**Maximum shift of a host atom, density of states near the Fermi level and defect formation energy for point defects in crystals that contain gallium**

Here we look at 9 point defects in crystals that contain gallium. Their maximum shift of a host atom, density of states near the Fermi level and defect formation energy were calculated with r2SCAN, using the unnamed plane-wave code, and are collected in the table.

```
crystal	crystal structure	defect	max. shift of a host atom (Å)	DOS within 0.4 eV of the Fermi level (states/eV per atom)	defect formation energy (eV)
GaInP2	R-3m	In vacancy, cell of 27 atoms	0.115	0.5	2.04
Ga7Pt3	Im-3m	Ga vacancy (7-fold site), cell of 39 atoms	0.361	0.3	1.09
Ga4In2Sb3P3	Pmm2	Sb vacancy (site 2 of 2), cell of 23 atoms	0.598	0.2	2.16
Ga4Sb2AsP	Cm	As vacancy, cell of 31 atoms	2.494	0.2	2.74
Ga3In5Ir4	P-43m	H interstitial, cell of 49 atoms	0.147	0.4	0.26
YGa3Pt	I-4m2	Y-on-Pt antisite, cell of 25 atoms	0.200	0.3	2.60
ThGaSi	I-4m2	Th vacancy (next to 4 Ga and 8 Si), cell of 29 atoms	0.167	0.6	3.36
Al2Ga4PN5	P3m1	N vacancy (site 3 of 5), cell of 35 atoms	0.512	0.1	3.53
Sr2AlGa3Au4	P-4m2	Ga-on-Au antisite (site 1 of 3), cell of 30 atoms	0.101	0.4	0.23
```

Crystals with a larger maximum shift of a host atom mostly have a lower density of states near the Fermi level. Not every pair follows this. Although the Th vacancy in ThGaSi has a larger maximum shift of a host atom than the Ga-on-Au antisite in Sr2AlGa3Au4 (0.167 Å against 0.101 Å), its density of states near the Fermi level is higher (0.6 states/eV per atom against 0.4 states/eV per atom). Of the crystals in the table, 4 contain phosphorus. Their mean density of states near the Fermi level is 0.2 states/eV per atom, compared with 0.4 states/eV per atom for all the others.

The defects are neutral, and their energies are for atoms exchanged with the pure elements.